Entries: 9 aluminium-doped crystals. Columns: distance to the site's neighbours and change in volume per atom, as calculated with PBE in VASP 6.6.1.

```json
[
  {"crystal": "MgZnO2", "crystal structure": "Ama2", "defect": "Al-doped, cell of 32 atoms", "mean distance to neighbours (Å)": 1.815, "change in volume (%)": -0.1},
  {"crystal": "Zn5CdO6", "crystal structure": "P3m1", "defect": "Al-doped, cell of 36 atoms", "mean distance to neighbours (Å)": 1.822, "change in volume (%)": -0.5},
  {"crystal": "TiZn2O4", "crystal structure": "P4_122", "defect": "Al-doped, cell of 28 atoms", "mean distance to neighbours (Å)": 1.828, "change in volume (%)": -1.4},
  {"crystal": "Ge2SnN4", "crystal structure": "Cc", "defect": "Al-doped, cell of 28 atoms", "mean distance to neighbours (Å)": 1.921, "change in volume (%)": 0.2},
  {"crystal": "MgTiB2O6", "crystal structure": "R-3", "defect": "Al-doped, cell of 40 atoms", "mean distance to neighbours (Å)": 1.946, "change in volume (%)": -1.1},
  {"crystal": "TaSiC2", "crystal structure": "R3m", "defect": "Al-doped, cell of 28 atoms", "mean distance to neighbours (Å)": 2.067, "change in volume (%)": 1.1},
  {"crystal": "Ga2AsP", "crystal structure": "R3m", "defect": "Al-doped, cell of 28 atoms", "mean distance to neighbours (Å)": 2.431, "change in volume (%)": 0.0},
  {"crystal": "CuAsS", "crystal structure": "Pnma", "defect": "Al-doped, cell of 24 atoms", "mean distance to neighbours (Å)": 2.448, "change in volume (%)": -0.5},
  {"crystal": "MgZnCd2Te4", "crystal structure": "I-4", "defect": "Al-doped, cell of 32 atoms", "mean distance to neighbours (Å)": 2.737, "change in volume (%)": -0.1}
]
```

The distance to the site's neighbours is largest for Al-doped MgZnCd2Te4 and smallest for Al-doped MgZnO2, at 2.737 Å and 1.815 Å. The change in volume per atom and the distance to the site's neighbours show no clear relation in this table.